Table of surface energy, work function and mean nearest-neighbour distance for films with (010) faces

The table holds surface energy, work function and mean nearest-neighbour distance for 7 films with (010) faces. The values come from PBE calculations run in Quantum ESPRESSO 7.5.

| crystal | crystal structure | film | surface energy (J/m²) | work function (eV) | mean nearest-neighbour distance (Å) |
|---|---|---|---|---|---|
| TaW(010) | Cmmm | 18.5 Å | 2.73 | 4.7 | 2.7679 |
| TiNb2C3(010) | Immm | 4.4 Å | 1.67 | 3.5 | 2.1264 |
| TiVWN3(010) | Amm2 | 5.7 Å | 2.74 | 4.1 | 2.0231 |
| InSb(010) | Pmmn | 9.1 Å | 0.31 | 4.5 | 3.0448 |
| ZrTi5N6(010) | C2/m | 9.2 Å | 2.62 | 3.2 | 2.0562 |
| TaNb2C3(010) | Immm | 6.7 Å | 1.48 | 3.5 | 2.1665 |
| CoNiSiGe(010) | Pmn2_1 | 5.3 Å | 1.96 | 4.7 | 2.3461 |

Of all entries, InSb(010) has the largest mean nearest-neighbour distance, at 3.0448 Å, and TiVWN3(010) the smallest, at 2.0231 Å. Work function and mean nearest-neighbour distance tend to rise together in this table. An exception: TiVWN3(010), with work function 4.1 eV, has a mean nearest-neighbour distance of 2.0231 Å, while TiNb2C3(010), with work function 3.5 eV, has 2.1264 Å. So TiVWN3(010) has the larger work function, but its mean nearest-neighbour distance is smaller.